## Density of states near the Fermi level and Fermi velocity of crystals that contain yttrium

The following density of states near the Fermi level and Fermi velocity values were obtained from SIESTA 5.4.2 calculations with LDA. The set comprised 14 crystals that contain yttrium. The mean atomic mass was not a result of the calculations. It followed from the chemical formula.

| crystal | structure | mean atomic mass (u) | DOS within 0.2 eV of the Fermi level (states/eV per atom) | mean Fermi velocity (×10⁵ m/s) |
|---|---|---|---|---|
| YMg | CsCl type | 56.61 | 1.19 | 2.86 |
| Y2C | R-3m | 63.27 | 0.92 | 2.28 |
| YZn | rock salt | 77.14 | 1.11 | 3.27 |
| YZn | R-3m | 77.14 | 1.20 | 3.24 |
| YZn | CsCl type | 77.14 | 1.16 | 2.76 |
| YGe | Cmcm | 80.77 | 0.50 | 4.60 |
| YInCu2 | Heusler | 82.70 | 0.32 | 6.90 |
| YSe | zinc blende | 83.94 | 0.57 | 5.35 |
| YSe | rock salt | 83.94 | 0.47 | 8.86 |
| YInAg2 | Heusler | 104.87 | 0.33 | 7.40 |
| YIn3 | Cu3Au type | 108.34 | 0.43 | 7.26 |
| YSn3 | Fm-3m | 111.26 | 0.70 | 6.16 |
| YIr | CsCl type | 140.56 | 0.49 | 4.70 |
| YInAu2 | Heusler | 149.42 | 0.40 | 8.45 |

As a rule, where the Fermi velocity was higher, the density of states near the Fermi level was lower. The trend did not hold for YSe (rock salt) compared with YInCu2. Although YSe (rock salt) had the higher Fermi velocity (8.86 ×10⁵ m/s versus 6.90 ×10⁵ m/s), its density of states near the Fermi level (0.47 states/eV per atom) was higher than that of YInCu2 (0.32 states/eV per atom). The upper end of the Fermi velocity range was 8.86 ×10⁵ m/s, for YSe (rock salt). The lower end was 2.28 ×10⁵ m/s, for Y2C. The mean Fermi velocity was 7.50 ×10⁵ m/s among the 4 crystals that contain indium and 4.41 ×10⁵ m/s among the rest. In the series YInCu2 6.90 ×10⁵ m/s, YInAg2 7.40 ×10⁵ m/s, YInAu2 8.45 ×10⁵ m/s, where one element moved down a group, the Fermi velocity rose at each step.